I calculated the Fermi velocity and density of states near the Fermi level of 9 crystals that contain silicon with HSE12, using the unnamed plane-wave code, and the table lists the results. Before these calculations I relaxed the crystal structures with a different method, r2SCAN.

```
crystal,structure,mean Fermi velocity (×10⁵ m/s),DOS within 0.2 eV of the Fermi level (states/eV per atom)
La2ZnSi,Amm2,2.771,0.55
La2InSi,Amm2,3.034,0.74
La2AlSi,Amm2,3.544,0.66
La2SiGe,Amm2,3.949,0.58
Ti2SiGe,Cmmm,4.642,0.36
Mo2SiGe,Cmmm,7.011,0.60
W2SiGe,Cmmm,8.552,0.50
Ta2SiGe,Cmmm,10.038,0.30
Pt2Si,I4/mmm,13.192,0.20
```

The density of states near the Fermi level ranges from 0.20 states/eV per atom for Pt2Si to 0.74 states/eV per atom for La2InSi. I see a general tendency for the density of states near the Fermi level to be lower in crystals whose Fermi velocity is higher. The density of states near the Fermi level of La2AlSi is higher than that of La2ZnSi (0.66 states/eV per atom against 0.55 states/eV per atom), even though La2AlSi has the higher Fermi velocity (3.544 ×10⁵ m/s against 2.771 ×10⁵ m/s). The 4 crystals that contain lanthanum have a mean density of states near the Fermi level of 0.63 states/eV per atom. The others average 0.39 states/eV per atom.